### Sheets that contain tellurium: work function and mean nearest-neighbour distance

For 10 sheets that contain tellurium, the work function and mean nearest-neighbour distance were calculated with r2SCAN+rVV10, using VASP. The results are given in the following table.

```
crystal             form  work function (eV)  mean nearest-neighbour distance (Å)
In2GeTe4    single layer                5.33                                 2.90
TaTe2       single layer                5.05                                 2.80
NbWTe4      single layer                5.11                                 2.74
HfTeSe      single layer                4.95                                 2.74
ZrMoTe2Se2  single layer                5.00                                 2.66
ZrHfTe2S2       2 layers                5.14                                 2.65
WTeSe       single layer                4.56                                 2.61
PtTe            4 layers                4.75                                 2.60
HfTaTe2S2   single layer                4.68                                 2.60
ReTeSe      single layer                4.45                                 2.59
```

The mean nearest-neighbour distance and the work function tended to rise together: where the mean nearest-neighbour distance was larger, the work function was usually larger as well. A comparison of HfTeSe and ZrHfTe2S2 gave a contrary result: HfTeSe had a larger mean nearest-neighbour distance (2.74 Å, against 2.65 Å for ZrHfTe2S2), but its work function was smaller (4.95 eV, against 5.14 eV). Of the crystals in the table, In2GeTe4 had the largest work function, at 5.33 eV, and ReTeSe the smallest, at 4.45 eV. Averaged over the 4 crystals that contain selenium, the work function was 4.74 eV, compared with 5.01 eV for the remaining crystals.